I computed the band gaps for 10 crystals of space group Cm with r2SCAN, using VASP 6.6.1, and collect the results in the following table. The geometries come from a prior relaxation with PBE+D3(BJ). I obtained the mean atomic mass from the formula of each crystal, not from the calculations.

| crystal | mean atomic mass (u) | band gap (eV) |
|---|---|---|
| AlCuBr2Cl2 | 53.5 | 2.0 |
| GePbAs2 | 107.4 | 0.0 |
| AsPN2Cl4 | 34.5 | 3.3 |
| AlCuI3Br | 91.9 | 0.9 |
| GaCuI3Br | 99.0 | 0.0 |
| BiSbTe3 | 142.7 | 0.0 |
| HfPtSe3S | 107.1 | 0.5 |
| Hf4Te3Se5 | 124.3 | 0.0 |
| Sc2Te2Se | 84.8 | 0.0 |
| InCuI3Br | 106.5 | 0.4 |

Crystals with a higher mean atomic mass mostly have a smaller band gap. I note an exception in HfPtSe3S and Sc2Te2Se: HfPtSe3S has the higher mean atomic mass (107.1 u, against 84.8 u for Sc2Te2Se), while its band gap of 0.5 eV is larger than the 0.0 eV of Sc2Te2Se. The mean band gap is 0.0 eV among the 3 crystals that contain tellurium and 1.0 eV among the others.

Some of these crystals exist only on paper, and calculations like mine do not show which of them can be made.